**Computed density and effective hole mass of crystals of space group Imm2**

This table collects calculated density and effective hole mass for 11 crystals of space group Imm2. The method throughout is PBEsol, and the program is GPAW.

```
crystal,density (g/cm³),hole mass (mₑ)
Al5As3P2,3.2,0.281
MgCd2SeS2,4.3,0.350
Al2GaSbAs2,4.4,0.166
Sc4Cu4Se7S,4.6,1.099
Al2InSbAs2,4.6,0.120
Ga2InAsP2,4.7,0.121
YScAlN3,4.9,0.416
Cd5SeS4,5.1,0.265
Zn5Te2Se3,5.6,0.375
Zn5Te4Se,5.7,0.199
ScAlInN3,5.9,0.522
```

The largest effective hole mass in the table belongs to Sc4Cu4Se7S (1.099 mₑ). The smallest effective hole mass belongs to Al2InSbAs2 (0.120 mₑ). The density does not follow the effective hole mass in any clear way across the crystals listed. The 3 crystals that contain scandium have a mean effective hole mass of 0.679 mₑ. For the others the mean is 0.235 mₑ.